Formation energy, shear modulus, longitudinal speed of sound and transverse speed of sound in a set of crystals that contain scandium

Here I report calculated formation energy, shear modulus, longitudinal speed of sound and transverse speed of sound for 8 crystals that contain scandium. All values come from PET-OMAD-S calculations carried out in UPET.

```
crystal,structure,formation energy (eV/atom),shear modulus (GPa),longitudinal speed of sound (km/s),transverse speed of sound (km/s)
Sc2GaN3,I4/mmm,-1.409,148.46,8.764,5.33
Sc6GaN7,R-3m,-1.820,129.28,8.736,5.21
YSc2In3N6,Imm2,-0.881,107.45,6.885,3.99
ScAlGaBP4,P1,-0.381,28.08,6.152,3.03
Sc3Ta3Ga2N2,Amm2,-0.967,76.28,5.138,2.86
ScAlGaInSe6,R3,-0.805,23.15,4.339,2.08
Sc2SnTe4,I-4m2,-0.850,27.38,3.819,2.19
ScBi,rock salt,-0.742,35.04,3.618,2.08
```

I find the highest formation energy for ScAlGaBP4 and the lowest for Sc6GaN7, at −0.381 eV/atom and −1.820 eV/atom respectively. I observe a tendency for the shear modulus to decrease as the formation energy increases, with some exceptions. An exception: ScAlGaBP4 has a higher formation energy than ScAlGaInSe6 (−0.381 eV/atom against −0.805 eV/atom), yet its shear modulus of 28.08 GPa is higher than the 23.15 GPa of ScAlGaInSe6.